# Crystals of space group I-4m2 that contain oxygen and their birefringence, formation energy and electronic permittivity

Below, 11 crystals of space group I-4m2 that contain oxygen are listed together with their birefringence, formation energy and electronic permittivity. All values were computed in VASP with PBEsol.

```
crystal    birefringence, extraordinary less ordinary index  formation energy (eV/atom)  electronic relative permittivity
HfTiO4                                               -0.143                     -3.3816                               5.4
TiSnO4                                               -0.076                     -2.3939                               5.3
TiGeO4                                                0.015                     -2.4301                               5.3
TiSiO4                                                0.067                     -2.9230                               5.0
Hf2SiPbO8                                             0.238                     -2.6281                               4.9
TiSi2SnO8                                             0.023                     -2.5601                               4.8
YTaO4                                                -0.115                     -3.2852                               4.5
HfGe2SnO8                                             0.117                     -2.1824                               4.4
LuYV2O8                                               0.203                     -3.0960                               4.4
YTaSi2O8                                              0.082                     -3.0734                               4.2
LuYP2O8                                               0.107                     -3.1310                               3.4
```

Neither a rising nor a falling trend of the birefringence with the formation energy can be identified in these data.